Crystals of space group Imma and their calculated band gap, mean nearest-neighbour distance and density

We calculated the band gap, mean nearest-neighbour distance and density of 11 crystals of space group Imma with LAK, using VASP, and the results are collected in the following table. Unlike the other columns, the mean atomic mass is determined by the formula alone and is not a result of the calculations.

```
crystal	band gap (eV)	mean nearest-neighbour distance (Å)	density (g/cm³)	mean atomic mass (u)
MgH2	3.16	1.8409	0.89	8.8
NaMnFeO4	0.82	1.9742	4.17	28.3
LaAlO3	4.34	2.0351	6.39	42.8
SrSnO3	2.70	2.1567	6.26	50.9
SrHfO3	4.76	2.1741	7.54	62.8
BaPbO3	0.36	2.3023	7.96	78.5
HfSnS4	1.04	2.5617	4.90	70.9
LiCuPt	0.00	2.6419	9.42	88.5
LiCuPd	0.00	2.6525	6.13	59.0
LiCuAu	0.00	2.6795	8.70	89.2
LiCuAg	0.00	2.7183	5.62	59.5
```

Of all entries, LiCuAg shows the largest mean nearest-neighbour distance, 2.7183 Å, and MgH2 the smallest, 1.8409 Å. The band gap tends to be smaller where the mean nearest-neighbour distance is larger, although the trend is not strict. An exception is SrHfO3: its mean nearest-neighbour distance (2.1741 Å) is larger than that of NaMnFeO4 (1.9742 Å), yet its band gap (4.76 eV) is larger than that of NaMnFeO4 (0.82 eV). A similar mean nearest-neighbour distance does not imply a similar band gap, as SrSnO3 (2.1567 Å, 2.70 eV) and SrHfO3 (2.1741 Å, 4.76 eV) show.